**Calculated maximum gap near the Fermi level and change in volume per atom of cadmium-doped crystals**

Values of maximum gap near the Fermi level and change in volume per atom are given for 13 cadmium-doped crystals. They were obtained from HSE06 calculations run in the unnamed plane-wave code.

```json
[
  {"crystal": "CaF2", "crystal structure": "fluorite", "defect": "Cd-doped, cell of 48 atoms", "max. gap near the Fermi level (eV)": 8.4, "change in volume (%)": -0.157},
  {"crystal": "MgAl2O4", "crystal structure": "Cmcm", "defect": "Cd-doped, cell of 70 atoms", "max. gap near the Fermi level (eV)": 5.4, "change in volume (%)": 2.055},
  {"crystal": "Mg2ZnSe2S", "crystal structure": "Cmc2_1", "defect": "Cd-doped, cell of 48 atoms", "max. gap near the Fermi level (eV)": 3.4, "change in volume (%)": 0.983},
  {"crystal": "ZnS", "crystal structure": "P6_3mc", "defect": "Cd-doped, cell of 48 atoms", "max. gap near the Fermi level (eV)": 3.2, "change in volume (%)": 1.057},
  {"crystal": "Ca2SnO4", "crystal structure": "Pbam", "defect": "Cd-doped, cell of 28 atoms", "max. gap near the Fermi level (eV)": 2.6, "change in volume (%)": 1.149},
  {"crystal": "ZnSe", "crystal structure": "zinc blende", "defect": "Cd-doped, cell of 54 atoms", "max. gap near the Fermi level (eV)": 2.3, "change in volume (%)": 0.865},
  {"crystal": "Ta2O5", "crystal structure": "C2/c", "defect": "Cd-doped, cell of 28 atoms", "max. gap near the Fermi level (eV)": 2.2, "change in volume (%)": 3.365},
  {"crystal": "MgHgS2", "crystal structure": "Cm", "defect": "Cd-doped, cell of 32 atoms", "max. gap near the Fermi level (eV)": 1.9, "change in volume (%)": 0.764},
  {"crystal": "ZnTe", "crystal structure": "P6_422", "defect": "Cd-doped, cell of 24 atoms", "max. gap near the Fermi level (eV)": 1.2, "change in volume (%)": 1.610},
  {"crystal": "Zn3P2", "crystal structure": "P4_2/nmc", "defect": "Cd-doped, cell of 40 atoms", "max. gap near the Fermi level (eV)": 1.1, "change in volume (%)": 1.296},
  {"crystal": "La3Au3Bi4", "crystal structure": "I-43d", "defect": "Cd-doped, cell of 40 atoms", "max. gap near the Fermi level (eV)": 0.7, "change in volume (%)": 0.613},
  {"crystal": "GeTe", "crystal structure": "R3m", "defect": "Cd-doped, cell of 32 atoms", "max. gap near the Fermi level (eV)": 0.5, "change in volume (%)": 0.504},
  {"crystal": "InAs", "crystal structure": "wurtzite", "defect": "Cd-doped, cell of 36 atoms", "max. gap near the Fermi level (eV)": 0.4, "change in volume (%)": -0.074}
]
```

Extremes of change in volume per atom: maximum 3.365 % (Cd-doped Ta2O5), minimum -0.157 % (Cd-doped CaF2). Sorting by change in volume per atom does not bring the values of maximum gap near the Fermi level into any recognizable order. For the 3 members that contain oxygen, the mean change in volume per atom is 2.190 %. For all other members it is 0.746 %.